Crystals that contain tellurium and their minimum direct gaps

Below you'll find 10 crystals that contain tellurium with their minimum direct gaps. These are calculated values. The method was PBEsol, run in Elk. The mean atomic mass column comes straight from the formula, not from any calculation.

| crystal | structure | mean atomic mass (u) | minimum direct gap (eV) |
|---|---|---|---|
| HgTe | P3_221 | 164.09 | 0.5 |
| YTlTe2 | R-3m | 137.12 | 1.1 |
| CsLaTe2 | R-3m | 131.75 | 1.9 |
| K2LaYTe4 | C2/m | 102.05 | 1.5 |
| SiTe2 | I-42d | 94.43 | 1.3 |
| TiRuTe | half-Heusler | 92.18 | 1.4 |
| NaAlTe2 | I4/mcm | 76.29 | 1.2 |
| BeTe | wurtzite | 68.31 | 2.7 |
| Mg2TeS | P3m1 | 52.07 | 1.5 |
| Li2Te | antifluorite | 47.16 | 3.1 |

For minimum direct gap, Li2Te is at the top with 3.1 eV. HgTe is at the bottom with 0.5 eV. Crystals with a higher mean atomic mass mostly have a smaller minimum direct gap. It is a tendency, not a strict rule. Compare CsLaTe2 with NaAlTe2. CsLaTe2 has the higher mean atomic mass of the two, 131.75 u against 76.29 u. Its minimum direct gap is still larger, 1.9 eV against 1.2 eV.